HSE06 calculations in the unnamed plane-wave code gave the mean nearest-neighbour distance and density listed here for 7 crystals of space group Fddd.

| crystal | mean nearest-neighbour distance (Å) | density (g/cm³) |
|---|---|---|
| Ga2Ru | 2.554 | 9.546 |
| TaSi2 | 2.526 | 9.029 |
| In2Co | 2.638 | 8.917 |
| NbSi2 | 2.534 | 5.677 |
| Ag2SeO4 | 1.850 | 5.547 |
| VSi2 | 2.439 | 4.780 |
| TiSi2 | 2.521 | 4.151 |

In most cases, a crystal with a higher density also has a larger mean nearest-neighbour distance. Not all crystals follow this. Ag2SeO4 has a higher density than TiSi2 (5.547 g/cm³ against 4.151 g/cm³) but a smaller mean nearest-neighbour distance (1.850 Å against 2.521 Å). Down the group, the mean nearest-neighbour distance goes up at some steps and down at others: VSi2 2.439 Å, NbSi2 2.534 Å, TaSi2 2.526 Å. The mean nearest-neighbour distance ranges from 1.850 Å for Ag2SeO4 to 2.638 Å for In2Co.